## Crystals of space group Pmmm that contain platinum: net spin moments per atom

Calculated with LDA in VASP, the net spin moments per atom of 8 crystals of space group Pmmm that contain platinum are summarized in the following table. Prior to these calculations, all structures were relaxed with PBEsol. Mean atomic masses were taken from the formulas and are not results of the calculations.

```json
[
  {"crystal": "MnPd2Pt2Ru3", "net moment per atom (μB)": 0.12, "mean atomic mass (u)": 120.14},
  {"crystal": "Fe2PdPt", "net moment per atom (μB)": 1.58, "mean atomic mass (u)": 103.30},
  {"crystal": "FeNi2Pt", "net moment per atom (μB)": 1.04, "mean atomic mass (u)": 92.08},
  {"crystal": "Fe3Co3Pt2", "net moment per atom (μB)": 1.60, "mean atomic mass (u)": 91.81},
  {"crystal": "Fe2NiPt", "net moment per atom (μB)": 1.55, "mean atomic mass (u)": 91.37},
  {"crystal": "MnFeNiPt", "net moment per atom (μB)": 0.00, "mean atomic mass (u)": 91.14},
  {"crystal": "Fe2Ni4PdPt", "net moment per atom (μB)": 1.12, "mean atomic mass (u)": 81.00},
  {"crystal": "Mn3Ni7PdPt", "net moment per atom (μB)": 1.07, "mean atomic mass (u)": 73.10}
]
```

Fe3Co3Pt2 shows the largest net spin moment per atom in the set, 1.60 μB, and MnFeNiPt the smallest, 0.00 μB. The mean atomic mass and the net spin moment per atom do not appear to be related in any systematic way here. The mean atomic mass hardly distinguishes Fe2NiPt (91.37 u) from MnFeNiPt (91.14 u), but the net spin moment per atom does, at 1.55 μB and 0.00 μB.

Some of these crystals exist only on paper, and calculations of this kind cannot tell whether all of them can be made.